**How sheets that contain selenium compare in minimum direct gap, ionisation energy and electron affinity**

The table below lists the minimum direct gap, ionisation energy and electron affinity of 8 sheets that contain selenium, all calculated with PBE+D3(BJ) in GPAW with local orbitals.

| crystal | form | minimum direct gap (eV) | ionisation energy (eV) | electron affinity (eV) |
|---|---|---|---|---|
| BiSbTe2Se | 2 layers | 0.555 | 4.72 | 4.2 |
| As2Se3 | 2 layers | 0.844 | 4.91 | 4.1 |
| Sb2Se3 | single layer | 0.896 | 4.97 | 4.1 |
| BiSbTeSe2 | 3 layers | 0.460 | 4.99 | 4.5 |
| InSe | 2 layers | 1.109 | 5.42 | 4.4 |
| Bi2TeSe2 | single layer | 1.381 | 5.67 | 4.5 |
| Bi4TeSe5 | single layer | 1.372 | 5.68 | 4.7 |
| SnSe2 | single layer | 1.185 | 5.79 | 5.0 |

The minimum direct gap ranges from 0.460 eV for BiSbTeSe2 up to 1.381 eV for Bi2TeSe2. Crystals with a larger minimum direct gap mostly have a higher ionisation energy as well. The trend does not hold for As2Se3 and BiSbTeSe2. The minimum direct gap of As2Se3 (0.844 eV) exceeds that of BiSbTeSe2 (0.460 eV), while the ionisation energy of As2Se3 (4.91 eV) is lower than the 4.99 eV of BiSbTeSe2. The mean minimum direct gap reaches 0.637 eV in the 3 crystals that contain antimony and 1.178 eV in the remaining crystals.